Formation energy and mean nearest-neighbour distance for a set of crystals that contain antimony

The table below lists the formation energy and mean nearest-neighbour distance of 16 crystals that contain antimony, calculated with PBE in Quantum ESPRESSO. No calculation is behind the mean atomic mass. It is fixed by the formula.

```
crystal,formation energy (eV/atom),mean nearest-neighbour distance (Å),mean atomic mass (u)
AlB6Sb7 (R3),0.37,2.31,67
Cu6PbSb (P4/mmm),0.18,2.75,89
TiPbSb2 (R3m),0.13,2.75,125
PbSb (P4/mmm),0.11,3.16,164
HgSbTe2 (P-6m2),0.09,2.98,144
Ga2B3SbN6 (P3m1),-0.10,1.72,31
In2SbP (R3m),-0.12,2.66,96
Ga3InSb4 (P3m1),-0.13,2.72,101
In2SbAs (P3m1),-0.15,2.73,107
In3SbAsP (P3m1),-0.16,2.66,95
In3SbAs2 (I-4m2),-0.18,2.73,103
VFeSb (half-Heusler),-0.19,2.51,76
AlGa2SbAs2 (P3m1),-0.29,2.52,73
Nb5Sb4 (I4/m),-0.30,2.83,106
VGaSb4O10 (Cm),-1.59,1.90,48
NbSbO5 (Cc),-1.93,1.93,42
```

Mean atomic mass and mean nearest-neighbour distance tend to rise together here, with some exceptions. One exception: Ga3InSb4 has the higher mean atomic mass (101 u against 89 u for Cu6PbSb), yet its mean nearest-neighbour distance (2.72 Å) is smaller than that of Cu6PbSb (2.75 Å).